### Electron affinity, ionisation energy and minimum direct gap of films that contain magnesium

Here are 10 films that contain magnesium with their electron affinity, ionisation energy and minimum direct gap. The values were calculated with HSE06@PBE, using GPAW 26.7.0. Before these calculations, the structures were relaxed with PBEsol, which is a different method from the one used for the values here.

| crystal | crystal structure | film | electron affinity (eV) | ionisation energy (eV) | minimum direct gap (eV) |
|---|---|---|---|---|---|
| Mg3ZnO4(110) | – | 12 Å, Zn at the surface | 4.20 | 7.1 | 2.969 |
| Mg2Ge3O8(100) | – | 10 Å, Mg at the surface | 1.96 | 6.9 | 5.211 |
| MgCd3Se2S2(010) | Cm | 4.2 Å | 3.45 | 6.6 | 3.186 |
| MgCd2Se3(100) | I-4m2 | 8.6 Å | 3.90 | 6.5 | 2.568 |
| MgTe(11-20) | wurtzite | 20.5 Å | 2.97 | 6.3 | 3.365 |
| Mg2OsH6(111) | Fm-3m | 3.8 Å | 1.04 | 6.1 | 5.061 |
| MgZnTe2(11-20) | P3m1 | 11.0 Å | 3.08 | 6.0 | 2.911 |
| Mg2SeS(11-20) | R-3m | 9.4 Å | 3.44 | 5.5 | 2.054 |
| MgCd2AsP(11-20) | P3m1 | 6.3 Å | 4.75 | 5.3 | 0.584 |
| CaMg2Sb2(0001) | P-3m1 | 14.9 Å | 2.33 | 4.2 | 2.348 |

The ionisation energy is highest for Mg3ZnO4(110) (7.1 eV) and lowest for CaMg2Sb2(0001) (4.2 eV). There is a tendency for a larger minimum direct gap to go with a higher ionisation energy. It is a tendency, not a strict rule. Compare Mg2OsH6(111) with Mg3ZnO4(110): the minimum direct gap is 5.061 eV for Mg2OsH6(111) and 2.969 eV for Mg3ZnO4(110), so Mg2OsH6(111) has the larger minimum direct gap. Even so, its ionisation energy of 6.1 eV is lower than the 7.1 eV of Mg3ZnO4(110).